We calculated the maximum gap near the Fermi level and maximum atomic spin moment of 6 point defects in crystals that contain germanium with PBE. The runs were done in Quantum ESPRESSO 7.5. The table shows the results.

```json
[
  {"crystal": "Si2GeN4", "crystal structure": "Pm", "defect": "Ge vacancy (site 1 of 2), cell of 27 atoms", "max. gap near the Fermi level (eV)": 2.6, "max. spin moment of an atom (μB)": 0.7},
  {"crystal": "Si3GeO8", "crystal structure": "P2/m", "defect": "6.25% N", "max. gap near the Fermi level (eV)": 2.1, "max. spin moment of an atom (μB)": 0.6},
  {"crystal": "SiGeO4", "crystal structure": "C222_1", "defect": "6.25% N", "max. gap near the Fermi level (eV)": 2.5, "max. spin moment of an atom (μB)": 0.6},
  {"crystal": "Mg2GeO4", "crystal structure": "P-3m1", "defect": "Mg vacancy (site 2 of 2), cell of 27 atoms", "max. gap near the Fermi level (eV)": 3.0, "max. spin moment of an atom (μB)": 0.3},
  {"crystal": "MgZnGe2O6", "crystal structure": "R3", "defect": "Mg-on-Ge antisite (site 2 of 2), cell of 40 atoms", "max. gap near the Fermi level (eV)": 2.8, "max. spin moment of an atom (μB)": 0.2},
  {"crystal": "SiGe5N8", "crystal structure": "I-4", "defect": "10% Ga", "max. gap near the Fermi level (eV)": 1.9, "max. spin moment of an atom (μB)": 0.1}
]
```

The maximum gap near the Fermi level ranges from 1.9 eV for SiGe5N8 with 10% Ga to 3.0 eV for the Mg vacancy in Mg2GeO4. In this table, the maximum gap near the Fermi level does not follow the maximum atomic spin moment in any clear way.